### Table of density of states near the Fermi level and net spin moment per atom for crystals of space group P-6m2

The density of states near the Fermi level and net spin moment per atom of 6 crystals of space group P-6m2 were calculated with LAK. The program was VASP. The results are in the table. The crystal structures were relaxed beforehand with PBEsol.

```
crystal     DOS within 0.2 eV of the Fermi level (states/eV per atom)  net moment per atom (μB)
Co3NiCu3Ag                                                       0.59                      0.78
Cr4AlPbC2                                                        0.30                      0.74
Mn3Fe3Sn2                                                        0.73                      2.09
Co4NiGe                                                          0.89                      1.24
FeCo2Ni                                                          0.67                      1.77
AlCo3                                                            0.60                      1.31
```

As a rule, the density of states near the Fermi level is higher in the crystals whose net spin moment per atom is larger. The rule is not strict. The trend has exceptions. One is FeCo2Ni. Its net spin moment per atom is 1.77 μB, above the 1.24 μB of Co4NiGe. But its density of states near the Fermi level, 0.67 states/eV per atom, is lower than the 0.89 states/eV per atom of Co4NiGe. Of all the crystals, Mn3Fe3Sn2 has the largest net spin moment per atom. It is 2.09 μB. At the other end stands Cr4AlPbC2, with 0.74 μB.